**Calculated density, volume per atom and density of states near the Fermi level of crystals of space group I4/mmm**

For 16 crystals of space group I4/mmm, the density, volume per atom and density of states near the Fermi level were calculated with CP2K 2026.2 at the LDA level and are given in the table. The mean atomic mass is not a result of the calculations. It follows directly from the chemical formula.

| crystal | density (g/cm³) | volume per atom (Å³) | DOS within 0.2 eV of the Fermi level (states/eV per atom) | mean atomic mass (u) |
|---|---|---|---|---|
| In3Sb2P | 6.923 | 24.7 | 0.562 | 103 |
| CaGe2 | 4.916 | 20.9 | 0.420 | 62 |
| LaNi2Sn2 | 8.339 | 19.7 | 0.779 | 99 |
| ZrGa3 | 7.646 | 16.3 | 0.224 | 75 |
| LaCo2Ge2 | 8.232 | 16.2 | 0.858 | 80 |
| CaCu2Si2 | 4.825 | 15.4 | 0.292 | 45 |
| CaFe2As2 | 6.529 | 15.3 | 0.481 | 60 |
| Ca2CuCl2O2 | 3.894 | 15.0 | 0.122 | 35 |
| YCo2Ge2 | 7.917 | 14.8 | 0.624 | 70 |
| YNi2Si2 | 6.192 | 14.1 | 0.604 | 52 |
| La2CuO4 | 6.941 | 13.9 | 0.168 | 58 |
| CaCo2P2 | 5.492 | 13.3 | 0.564 | 44 |
| ScNi2Si2 | 5.548 | 13.1 | 0.700 | 44 |
| YAg2B2C | 7.165 | 13.1 | 0.245 | 56 |
| MoSi2 | 6.447 | 13.1 | 0.081 | 51 |
| ScCo2Si2 | 5.652 | 12.9 | 0.501 | 44 |

The density is highest for LaNi2Sn2 (8.339 g/cm³) and lowest for Ca2CuCl2O2 (3.894 g/cm³). There is a tendency for the mean atomic mass to be higher in crystals whose density is higher. The trend is broken by MoSi2 and CaGe2. With 6.447 g/cm³, MoSi2 has a higher density than CaGe2 with 4.916 g/cm³, but the mean atomic mass of MoSi2 (51 u) is lower than that of CaGe2 (62 u). CaGe2 is the less dense of the two even though its atoms are heavier. The reason is that they take up more room: the volume per atom is 20.9 Å³ for CaGe2 against 13.1 Å³ for MoSi2. The 5 crystals that contain calcium have a mean density of 5.131 g/cm³. For the others, the mean is 7.000 g/cm³. The density of In3Sb2P is 6.923 g/cm³ and that of La2CuO4 is 6.941 g/cm³, almost equal. Their mean atomic masses differ clearly, 103 u against 58 u.